Band gap, lattice parameter a and elastic constant C12 of crystals with the rock-salt structure

The values in the following table are band gap, lattice parameter a and elastic constant C12 for 12 crystals with the rock-salt structure, all computed with PBE in ABINIT.

```
crystal  band gap (eV)  a (Å)  C12 (GPa)
LiCl               6.2  5.157      21.74
KCl                5.0  6.381       6.32
MgS                2.7  5.232      42.35
TlCl               2.6  6.529       8.98
BaO                2.1  5.607      43.01
BaSe               2.0  6.677      13.21
BaTe               1.6  7.083       9.09
MgTe               0.4  5.978      22.87
CdS                0.2  5.496      49.08
CdSe               0.0  5.738      39.51
GeSe               0.0  5.662       7.44
InN                0.0  4.708     111.96
```

In most pairs of crystals, the one with the larger lattice parameter a has the lower elastic constant C12. BaO and LiCl go against this tendency. BaO has the larger lattice parameter a (5.607 Å against 5.157 Å), yet its elastic constant C12 is higher (43.01 GPa against 21.74 GPa).